Results for crystals of space group Cm: band gaps

Below are the calculated band gaps of 9 crystals of space group Cm. The calculations used LDA as implemented in CP2K 2026.2. Before these calculations, all structures were relaxed with r2SCAN. The mean atomic mass is not a result of the calculations, but follows directly from the chemical formula.

```
crystal,band gap (eV),mean atomic mass (u)
AlGa7N8,2.171,39.19
Zn5Se2S3,1.430,58.10
Cd5Se2S3,0.499,81.62
AlGa3P2N2,0.268,40.76
Ge2BiSbS5,0.251,70.70
Zr4Si3Ge5,0.000,67.69
In6As5P,0.000,91.21
Al3InBi3As,0.000,112.20
Hg5Se2S3,0.000,125.71
```

A steady decrease in band gap appears in the series Zn5Se2S3 1.430 eV, Cd5Se2S3 0.499 eV, Hg5Se2S3 0.000 eV, in which only one element changes, each time to the next member of its group. On the whole, mean atomic mass and band gap move in opposite directions here: where the mean atomic mass is higher, the band gap is mostly smaller. The comparison of Cd5Se2S3 with Zr4Si3Ge5 runs against the tendency: the mean atomic mass of Cd5Se2S3 is higher (81.62 u against 67.69 u), whereas its band gap is larger (0.499 eV against 0.000 eV).